### Work function, surface energy and mean nearest-neighbour distance of films with (110) faces that contain gold

The table lists work function, surface energy and mean nearest-neighbour distance for 13 films with (110) faces that contain gold. All values are calculated with r2SCAN in VASP.

| crystal | crystal structure | film | work function (eV) | surface energy (J/m²) | mean nearest-neighbour distance (Å) |
|---|---|---|---|---|---|
| AuW(110) | CsCl type | 13.6 Å | 5.004 | -0.06 | 2.7456 |
| AuSn4(110) | Ccce | 5.7 Å | 4.390 | 0.34 | 2.7797 |
| AuSn(110) | CsCl type | 12.3 Å | 4.336 | 0.39 | 2.9582 |
| In4Au(110) | Ccce | 8.5 Å | 4.044 | 0.55 | 2.8326 |
| In2Au(110) | antifluorite | 11.6 Å | 4.334 | 0.67 | 2.8270 |
| CaCdAu2(110) | Heusler | 9.7 Å | 3.401 | 0.69 | 2.9405 |
| Li2GaAu(110) | F-43m | 4.4 Å | 3.123 | 0.76 | 2.5563 |
| Ag5Au4(110) | I4/mmm | 12.2 Å | 4.670 | 0.96 | 2.8802 |
| ScInAu2(110) | Heusler | 7.1 Å | 4.203 | 1.02 | 2.8873 |
| LuAu(110) | CsCl type | 9.8 Å | 3.590 | 1.16 | 2.9388 |
| ZrAu2(110) | I4/mmm | 7.5 Å | 4.401 | 1.20 | 2.8969 |
| TiAu4(110) | I4/m | 9.1 Å | 4.888 | 1.29 | 2.7748 |
| YAuSn(110) | half-Heusler | 9.4 Å | 3.807 | 1.34 | 2.8418 |

In this table, mean nearest-neighbour distance does not follow work function in any clear way. Mean nearest-neighbour distance is largest for AuSn(110) (2.9582 Å) and smallest for Li2GaAu(110) (2.5563 Å).